The table lists the density and lattice parameter a of 8 crystals with the rock-salt structure, as calculated with SCAN in VASP 6.6.1.

| crystal | density (g/cm³) | a (Å) |
|---|---|---|
| BaTe | 4.96 | 7.077 |
| AlCl | 1.89 | 6.035 |
| ScSi | 2.98 | 5.461 |
| InPd | 9.26 | 5.415 |
| ZrS | 5.77 | 5.217 |
| PtB | 15.24 | 4.477 |
| FeO | 6.20 | 4.254 |
| CoO | 6.71 | 4.201 |

Lattice parameter a and density tend to run in opposite directions: where the lattice parameter a is larger, the density is mostly lower. This does not hold for every pair. InPd has a larger lattice parameter a than FeO (5.415 Å against 4.254 Å), but a higher density (9.26 g/cm³ against 6.20 g/cm³).